**Data for crystals that contain calcium: calculated formation energy, density and volume per atom**

We calculated the formation energy, density and volume per atom of 13 crystals that contain calcium with PBE. The calculations were run in VASP, and the results are collected in the table below. The mean atomic mass is given from the formula of each crystal. No calculation of the structure enters it.

```
crystal     structure  formation energy (eV/atom)  density (g/cm³)  volume per atom (Å³)  mean atomic mass (u)
CaSn3Se2S2     P4/mmm                       -0.83            4.927                  26.0                  77.3
Ba5CaSb2N2     I4/mmm                       -0.84            5.186                  32.0                  99.8
Na3CaYSe4       P-43m                       -1.28            3.023                  31.4                  57.1
CaZn5          P6/mmm                       -0.22            5.687                  17.9                  61.2
BaSrCa4F12       C2/m                       -3.89            3.644                  15.5                  34.1
Ba3CaSb2O      P4/mmm                       -1.17            3.959                  42.6                 101.7
CaAg             Cmcm                       -0.34            4.482                  27.4                  74.0
CaSc2NbO6         R32                       -2.92            4.162                  12.7                  31.9
CaSeO4          F-43m                       -1.20            2.890                  17.5                  30.5
Ca2LiOsO6       Fm-3m                       -1.95            5.364                  11.6                  37.3
CaZn3O4            Cm                       -1.75            4.565                  13.7                  37.5
Ca2RuSnO6        I4/m                       -1.95            5.268                  12.5                  39.6
Ca2MgGe2Pb      P-4m2                       -0.27            4.444                  28.5                  76.2
```

The formation energy ranges from -3.89 eV/atom for BaSrCa4F12 to -0.22 eV/atom for CaZn5. As a rule, crystals with a higher formation energy also have a higher mean atomic mass, though the tendency is not strict. One exception is CaZn5. Its formation energy is higher than that of Ba3CaSb2O (-0.22 eV/atom against -1.17 eV/atom), yet its mean atomic mass is lower (61.2 u against 101.7 u). CaSeO4 and Ca2RuSnO6 likewise go against the tendency. Of the two, CaSeO4 has the higher formation energy (-1.20 eV/atom, compared with -1.95 eV/atom for Ca2RuSnO6), and still its mean atomic mass of 30.5 u is lower than the 39.6 u of Ca2RuSnO6.